Density, volume per atom and density of states near the Fermi level for crystals that contain mercury

For 7 crystals that contain mercury, the table gives the density, volume per atom and density of states near the Fermi level, as calculated with PBEsol+D3(BJ) in GPAW 26.7.0. The mean atomic mass follows directly from the formula and was not calculated.

| crystal | mean atomic mass (u) | density (g/cm³) | volume per atom (Å³) | DOS within 0.2 eV of the Fermi level (states/eV per atom) |
|---|---|---|---|---|
| HgTe (P6_422) | 164.09 | 9.273 | 29.384 | 0.03 |
| Hg2PI (P3m1) | 139.76 | 7.729 | 30.027 | 0.07 |
| CaHg (CsCl type) | 120.33 | 8.158 | 24.493 | 0.53 |
| SrHg (CsCl type) | 144.11 | 8.360 | 28.624 | 0.58 |
| BaHg (CsCl type) | 168.96 | 8.616 | 32.565 | 0.65 |
| BaHg3 (Cu3Au type) | 184.78 | 11.092 | 27.661 | 0.90 |
| LaHg3 (Cu3Au type) | 185.17 | 12.593 | 24.417 | 1.07 |

Crystals with a higher density of states near the Fermi level mostly have a higher mean atomic mass as well. Counterexample: CaHg and HgTe. Density of states near the Fermi level: 0.53 states/eV per atom and 0.03 states/eV per atom. Mean atomic mass: 120.33 u and 164.09 u. So CaHg has the higher density of states near the Fermi level and yet the lower mean atomic mass.